Crystals that contain potassium: minimum direct gaps

The following table holds calculated values. It gives the minimum direct gaps for 17 crystals that contain potassium. The calculations used PBE0 in VASP 6.6.1. All structures had already been relaxed with PBEsol. This is a different method from the one used for the values. The column for mean atomic mass needs no calculation. It is taken from the chemical formula.

| crystal | structure | minimum direct gap (eV) | mean atomic mass (u) |
|---|---|---|---|
| K2Te3 | Pnma | 2.27 | 92 |
| KHf2BiO6 | P4/mmm | 4.85 | 70 |
| K5AuI2O2 | Pbam | 4.21 | 68 |
| RbK3Na4Te4 | P-43m | 3.54 | 67 |
| KSrHfBiO6 | F-43m | 3.86 | 61 |
| KSn2BiO6 | P4/mmm | 5.12 | 58 |
| KScHf2O6 | P4/mmm | 4.42 | 54 |
| KTaO3 | cubic perovskite | 4.90 | 54 |
| KIF2 | R-3m | 4.91 | 51 |
| K2TaNbO6 | Fm-3m | 3.84 | 45 |
| KTi2BiO6 | P4/mmm | 4.40 | 44 |
| KLaTi2O6 | P4/mmm | 4.30 | 37 |
| KLaTi2O6 | Pmm2 | 4.30 | 37 |
| KNbO3 | cubic perovskite | 4.29 | 36 |
| KTiCuN2 | P-4m2 | 3.17 | 36 |
| KScTi2O6 | I-42m | 4.25 | 28 |
| KH | rock salt | 5.25 | 20 |

Among these crystals, the minimum direct gap is largest for KH (5.25 eV). It is smallest for K2Te3 (2.27 eV). The mean atomic mass does not follow the minimum direct gap in any clear way here.